Maximum shift of a host atom and outward shift of the neighbours for a set of germanium vacancies

For each of 13 germanium vacancies, the table lists the maximum shift of a host atom and outward shift of the neighbours. These are computed values, obtained with PBEsol as implemented in VASP 6.6.1.

```
crystal	crystal structure	defect	max. shift of a host atom (Å)	mean outward shift of neighbours (Å)
Ge3N4	Fd-3m	Ge vacancy (4-fold site), cell of 27 atoms	0.286	0.276
ScNbGe2O8	I-4	Ge vacancy (site 1 of 2), cell of 23 atoms	0.255	0.216
GeO2	P4_2/mnm	Ge vacancy, cell of 23 atoms	0.097	0.075
SiGeO4	I4_1md	Ge vacancy, cell of 47 atoms	0.134	0.060
Co4Si3Ge	R3	Ge vacancy, cell of 31 atoms	0.113	-0.046
Si7Ge	R3m	Ge vacancy, cell of 31 atoms	0.288	-0.195
Si3GeSnC3	Cm	Ge vacancy, cell of 31 atoms	0.337	-0.210
GeSb2Te4	–	Ge vacancy, sheet, cell of 27 atoms	0.299	-0.289
Si9Ge	R3m	Ge vacancy, cell of 39 atoms	0.509	-0.321
Si3Ge2	Imm2	Ge vacancy (next to 4 Ge), cell of 29 atoms	0.402	-0.349
SiGeSn2	P-4m2	Ge vacancy, +0.5% biaxial strain in the (001) plane, cell of 31 atoms	0.449	-0.361
Si3Ge7	R3m	Ge vacancy (site 5 of 7), cell of 29 atoms	0.504	-0.436
Ge9Sn	Cm	Ge vacancy (site 7 of 9), cell of 29 atoms	1.769	-0.494
```

Of the crystals in the table, the Ge vacancy in Ge9Sn has the largest maximum shift of a host atom (1.769 Å) and the Ge vacancy in GeO2 the smallest (0.097 Å). As a rule, the maximum shift of a host atom is smaller where the outward shift of the neighbours is larger, though the rule is not strict. Compare the Ge vacancy in Ge3N4 with the Ge vacancy in Co4Si3Ge. The outward shift of the neighbours of the Ge vacancy in Ge3N4 is larger (0.276 Å against −0.046 Å), while its maximum shift of a host atom is larger (0.286 Å against 0.113 Å), contrary to the tendency. Likewise, the Ge vacancy in Si9Ge does not follow the tendency when set beside the Ge vacancy in SiGeSn2. Although the Ge vacancy in Si9Ge has a larger outward shift of the neighbours than the Ge vacancy in SiGeSn2 (−0.321 Å and −0.361 Å), its maximum shift of a host atom is larger, at 0.509 Å against 0.449 Å for the Ge vacancy in SiGeSn2. The 3 crystals that contain tin have a mean maximum shift of a host atom of 0.852 Å. For the others, the mean is 0.289 Å.